### Outward shift of the neighbours and maximum shift of a host atom of point defects in crystals that contain sulfur

We calculated the outward shift of the neighbours and maximum shift of a host atom of 11 point defects in crystals that contain sulfur with PBE+D3(BJ), using VASP. The results are collected in the table.

```
crystal,crystal structure,defect,mean outward shift of neighbours (Å),max. shift of a host atom (Å)
Mo2Sn2SeS7,Pm,"Se-on-Mo antisite (next to 6 S), cell of 24 atoms",0.173,2.9
TaMoSe2S2,P3m1,"S-on-Mo antisite, −1.5% biaxial strain in the (0001) plane, cell of 24 atoms",0.080,0.1
Hf3Se2S4,P-3m1,"Se-on-S antisite (site 1 of 2), cell of 36 atoms",0.032,0.0
WMoSe2S2,P-6m2,"Se-on-S antisite, cell of 24 atoms",0.026,0.0
Mo4SeS7,Cm,"Se-on-S antisite (site 2 of 7), cell of 24 atoms",0.026,0.0
In4TeSe2S,R3m,"S-on-In antisite (site 1 of 4), cell of 32 atoms",0.003,0.7
W3MoSe2S6,P3m1,"Mo-on-W antisite (site 1 of 3), cell of 36 atoms",-0.001,0.0
TiMoS4,P-6m2,"Ti-on-Mo antisite, cell of 24 atoms",-0.004,0.0
NbWSe2S2,P-6m2,"W-on-Nb antisite, cell of 24 atoms",-0.036,0.1
W2Se3S,P3m1,"Se vacancy (site 2 of 3), cell of 23 atoms",-0.077,0.1
Sb2S3,R-3m,"S vacancy (6-fold site), cell of 34 atoms",-0.240,0.3
```

- We found no clear connection between the maximum shift of a host atom and the outward shift of the neighbours of these crystals.
- We split the table into the 6 crystals that contain molybdenum and the rest. Their mean outward shifts of the neighbours were 0.050 Å and −0.064 Å.
- Of the crystals in the table, the Se-on-Mo antisite in Mo2Sn2SeS7 had the largest outward shift of the neighbours (0.173 Å) and the S vacancy in Sb2S3 the smallest outward shift of the neighbours (−0.240 Å).